Entries: 10 point defects in crystals that contain titanium. For each, distance to the site's neighbours and change in volume per atom as calculated with SevenNet-0 (SevenNet).

```
crystal     crystal structure                      defect  mean distance to neighbours (Å)  change in volume (%)
Ti                        hcp  Ir-doped, cell of 36 atoms                            2.856                 -1.42
TiNbCN                    R3m  Mo-doped, cell of 28 atoms                            2.220                  0.27
HfTiPb2O6                Pmm2  Nb-doped, cell of 40 atoms                            1.996                  0.29
TiB2                   P6/mmm                    4.17% Nb                            2.412                  0.41
TiGe2                    Fddd                    8.33% Hf                            2.867                  0.89
Zr3TiO8                 I-42m   N-doped, cell of 24 atoms                            2.199                  1.37
TiNbC2                   R-3m                     12.5% B                            2.246                  1.41
HfTi4N5                  R-3m  Pb-doped, cell of 40 atoms                            2.408                  1.46
ZrHfTiGeO8                I-4  Bi-doped, cell of 48 atoms                            2.360                  2.28
SrTiO3                    R3m  Bi-doped, cell of 35 atoms                            2.179                  5.15
```

Range of change in volume per atom: from -1.42 % for Ir-doped Ti to 5.15 % for Bi-doped SrTiO3. Distance to the site's neighbours versus change in volume per atom: no discernible pattern. Crystals that contain oxygen: 4, mean change in volume per atom 2.27 %. All others: mean 0.50 %.